Here are 10 crystals of space group Pa-3. We calculated their lattice parameter a and band gap with LAK, using VASP. The mean atomic mass is here for reference. It's fixed by the formula, not computed.

```
crystal  mean atomic mass (u)  a (Å)  band gap (eV)
WSb2                   142.45   6.78            0.0
OsS2                    84.78   5.69            0.6
PtN2                    74.36   4.88            1.4
OsTe2                  148.48   6.52            0.3
OsSe2                  116.06   6.04            0.3
GeO2                    34.88   4.72            2.0
AlAs                    50.95   7.05            1.0
SiO2                    20.03   4.46            5.5
MgH2                     8.77   4.79            3.5
MgS2                    29.48   6.13            3.2
```

Put the lattice parameter a next to the band gap. Mostly, when one goes up, the other goes down. The trend isn't perfect. Compare AlAs with OsSe2. Lattice parameter a: 7.05 Å and 6.04 Å. Band gap: 1.0 eV and 0.3 eV. So AlAs has the larger lattice parameter a, but its band gap is larger. In the series OsS2 5.69 Å, OsSe2 6.04 Å, OsTe2 6.52 Å, only one element changes, going down the group. And the lattice parameter a climbs every step of the way.